A table of elemental crystals: mean nearest-neighbour distance, Fermi velocity and density of states near the Fermi level

For each of 7 elemental crystals, the table gives the mean nearest-neighbour distance, Fermi velocity and density of states near the Fermi level, computed with HISS using the unnamed code.

```
crystal      mean nearest-neighbour distance (Å)  mean Fermi velocity (×10⁵ m/s)  DOS within 0.2 eV of the Fermi level (states/eV per atom)
Pt (I4/mmm)                                2.702                           8.733                                                       0.81
Ti (hcp)                                   2.861                           4.546                                                       0.51
Nb (hcp)                                   2.856                           5.768                                                       1.02
Ru (hcp)                                   2.607                           8.498                                                       0.60
Rh (I4/mmm)                                2.616                          10.286                                                       0.71
Nb (bcc)                                   2.851                           6.738                                                       1.22
Ir (I4/mmm)                                2.622                          12.348                                                       0.54
```

There is no obvious pattern linking the mean nearest-neighbour distance to the density of states near the Fermi level in this set. Nb (bcc) has the highest density of states near the Fermi level in the table, 1.22 states/eV per atom, and Ti the lowest density of states near the Fermi level, 0.51 states/eV per atom.